We calculated the surface energy and density of states near the Fermi level of 12 films with (001) faces with PBEsol. The calculations used FLEUR. The table gives the results.

```
crystal      crystal structure    film  surface energy (J/m²)  DOS within 0.2 eV of the Fermi level (states/eV per atom)
In(001)                 I4/mmm  13.5 Å                    0.5                                                        0.4
WSi2(001)               I4/mmm  11.7 Å                    2.8                                                        0.5
V(001)                     bcc  10.4 Å                    2.7                                                        1.4
HfC(001)             rock salt   6.9 Å                    2.0                                                        0.2
ScBi(001)            rock salt  14.9 Å                    0.6                                                        0.2
Ir(001)                    fcc  11.5 Å                    3.2                                                        0.9
Nb3Au2(001)             I4/mmm  22.7 Å                    1.8                                                        0.8
Al5Co(001)                P2/m  13.0 Å                    1.1                                                        0.5
NbPt2(001)                Immm  16.9 Å                    2.6                                                        0.8
Hf2Au(001)              I4/mmm   5.8 Å                    2.9                                                        2.0
TiRuGe(001)             P4/nmm  12.1 Å                    1.0                                                        0.5
Pt(001)                    fcc   7.8 Å                    2.2                                                        1.7
```

Crystals with a higher density of states near the Fermi level tend to have a higher surface energy. An exception is TiRuGe(001). Its density of states near the Fermi level of 0.5 states/eV per atom is higher than the 0.2 states/eV per atom of HfC(001). Its surface energy of 1.0 J/m² is lower than the 2.0 J/m² of HfC(001).